Computed distance to the site's neighbours, maximum atomic spin moment, change in volume per atom and maximum gap near the Fermi level across point defects in crystals that contain yttrium

Listed below are the distance to the site's neighbours, maximum atomic spin moment, change in volume per atom and maximum gap near the Fermi level of 11 point defects in crystals that contain yttrium. The numbers come from calculations with PBE as the method and Quantum ESPRESSO as the code.

| crystal | crystal structure | defect | mean distance to neighbours (Å) | max. spin moment of an atom (μB) | change in volume (%) | max. gap near the Fermi level (eV) |
|---|---|---|---|---|---|---|
| YTaO4 | C2/c | 25% Ti | 2.26 | 0.75 | −3.72 | 2.77 |
| Y2Si3N4O3 | P-42_1m | B-doped, cell of 48 atoms | 1.58 | 0.12 | −1.36 | 2.41 |
| Y2SiGeO7 | Cm | N-doped, cell of 33 atoms | 1.82 | 0.56 | 0.63 | 2.85 |
| La2YAlO6 | R-3 | 8.33% N | 2.01 | 0.57 | 0.96 | 2.99 |
| YAgO2 | P6_3/mmc | Hg-doped, +1.2% biaxial strain in the (0001) plane, cell of 32 atoms | 2.27 | 0.20 | 1.13 | 1.37 |
| Y2TaNbO8 | C2 | 12.5% N | 1.99 | 0.53 | 1.26 | 2.43 |
| Y2CBrN3 | Cmmm | 8.33% O | 1.22 | 0.03 | 2.04 | 1.47 |
| NaYZnN2 | I4mm | Sb-doped, cell of 25 atoms | 2.04 | 0.13 | 2.28 | 0.26 |
| YSc4N5 | Immm | Pb-doped, cell of 30 atoms | 2.48 | 0.14 | 2.60 | 0.23 |
| La5YO9 | R3 | P-doped, cell of 30 atoms | 2.74 | 0.41 | 4.61 | 2.47 |
| Cs2NaYF6 | Fm-3m | 16.7% S | 2.77 | 0.68 | 13.01 | 3.83 |

In most pairs of crystals, the one with the larger maximum gap near the Fermi level also has the larger maximum atomic spin moment. The tendency does not hold for Y2CBrN3 with 8.33% O compared with Pb-doped YSc4N5. With 1.47 eV its maximum gap near the Fermi level is larger than the 0.23 eV of Pb-doped YSc4N5, while its maximum atomic spin moment of 0.03 μB is smaller than 0.14 μB. The tendency is broken by B-doped Y2Si3N4O3 and Hg-doped YAgO2 as well. Here the larger maximum gap near the Fermi level belongs to B-doped Y2Si3N4O3, 2.41 eV as opposed to 1.37 eV, whereas the maximum atomic spin moment is smaller for B-doped Y2Si3N4O3 (0.12 μB) than for Hg-doped YAgO2 (0.20 μB). In the maximum atomic spin moment column, the top value is found for YTaO4 with 25% Ti and the bottom value for Y2CBrN3 with 8.33% O, 0.75 μB and 0.03 μB respectively. Close agreement in maximum gap near the Fermi level between B-doped Y2Si3N4O3 and Y2TaNbO8 with 12.5% N, at 2.41 eV and 2.43 eV, is not matched in maximum atomic spin moment, which comes to 0.12 μB and 0.53 μB respectively. If only the 4 crystals that contain nitrogen are taken, the mean maximum atomic spin moment is 0.11 μB. For the crystals that remain it is 0.53 μB.